Listed here are 12 crystals that contain germanium with their band gaps, as calculated with PBE0@PBE in GPAW 26.7.0. Before these calculations I relaxed the crystal structures with a different method, PBEsol. The mean atomic mass in the table is not a result of the calculations. It follows directly from the formula.

\begin{tabular}{lrrr}
\hline
crystal & structure & mean atomic mass (u) & band gap (eV) \\
\hline
SiGeSn2Se4S4 & C2 & 65 & 3.25 \\
GeSnTeS & P4mm & 88 & 0.71 \\
Si3GeO8 & Cmmm & 24 & 6.70 \\
Ge3N4 & Fd-3m & 39 & 4.07 \\
GeC2O6 & C222 & 21 & 7.23 \\
HfGe5N8 & I-4 & 47 & 3.48 \\
GeB12C2 & Cm & 15 & 3.94 \\
Si3Ge2 & Cm & 46 & 1.63 \\
SiGeO4 & C2 & 27 & 7.04 \\
Hf2SiGeO8 & P-1 & 49 & 5.48 \\
ZrSi2GeO8 & P3m1 & 29 & 6.70 \\
GeO2 & P4\_12\_12 & 35 & 6.08 \\
\hline
\end{tabular}

A larger band gap mostly goes with a lower mean atomic mass in this table. The tendency does not hold for ZrSi2GeO8 and GeB12C2: with 6.70 eV the band gap of ZrSi2GeO8 is larger than the 3.94 eV of GeB12C2, while the mean atomic mass of ZrSi2GeO8, 29 u, is higher than that of GeB12C2, 15 u. I also find the tendency broken by Hf2SiGeO8 and Si3Ge2. The band gap of Hf2SiGeO8 is larger, 5.48 eV compared with 1.63 eV for Si3Ge2, but its mean atomic mass is higher, at 49 u against 46 u. Taking only the 6 crystals that contain oxygen, I get a mean band gap of 6.54 eV. For the rest the mean is 2.85 eV.